Density, bulk modulus, shear modulus and Debye temperature of crystals of space group Pmmm

The table below lists the density, bulk modulus, shear modulus and Debye temperature of 15 crystals of space group Pmmm. All values were calculated with SevenNet-0 in SevenNet.

\begin{tabular}{lrrrr}
\hline
crystal & density (g/cm³) & bulk modulus (GPa) & shear modulus (GPa) & elastic Debye temperature (K) \\
\hline
Ni2PdPt & 13.04 & 216.87 & 63.18 & 311 \\
MnNiPtRu & 12.90 & 197.69 & 64.63 & 317 \\
Fe2CoPt & 12.35 & 147.35 & 51.44 & 296 \\
NiAuPd4Sn2 & 11.60 & 139.80 & 28.99 & 210 \\
Fe2Ni5Pt & 10.71 & 182.70 & 54.03 & 332 \\
MnCoNi5Au & 10.60 & 184.27 & 53.52 & 331 \\
HfVN2 & 10.16 & 286.81 & 57.32 & 366 \\
Ni3Pd & 9.73 & 202.93 & 52.10 & 339 \\
HfTa3O8 & 9.60 & 213.34 & 63.47 & 374 \\
NiPt3S4 & 8.72 & 115.79 & 21.05 & 199 \\
MnFe2Ni5 & 8.52 & 143.19 & 50.78 & 365 \\
TaNbO4 & 7.71 & 219.17 & 69.46 & 438 \\
ZrHf2SnO8 & 7.49 & 188.26 & 86.23 & 482 \\
HfSiSn2O8 & 6.88 & 209.85 & 93.56 & 544 \\
Cs2CdPbBr3Cl3 & 4.21 & 24.81 & 8.72 & 145 \\
\hline
\end{tabular}

Of all the crystals in the table, HfSiSn2O8 had the highest Debye temperature (544 K), and Cs2CdPbBr3Cl3 had the lowest Debye temperature (145 K). Crystals with a higher shear modulus tended to have a higher Debye temperature as well. An exception to this was Ni2PdPt: its shear modulus (63.18 GPa) was higher than that of MnFe2Ni5 (50.78 GPa), but its Debye temperature (311 K) was lower than that of MnFe2Ni5 (365 K). Another exception was MnNiPtRu compared with HfVN2. With 64.63 GPa, MnNiPtRu had the higher shear modulus (against 57.32 GPa for HfVN2), yet we obtained a lower Debye temperature for MnNiPtRu, 317 K against 366 K. The mean Debye temperature was 460 K for the 4 crystals that contain oxygen and 292 K for the remaining ones.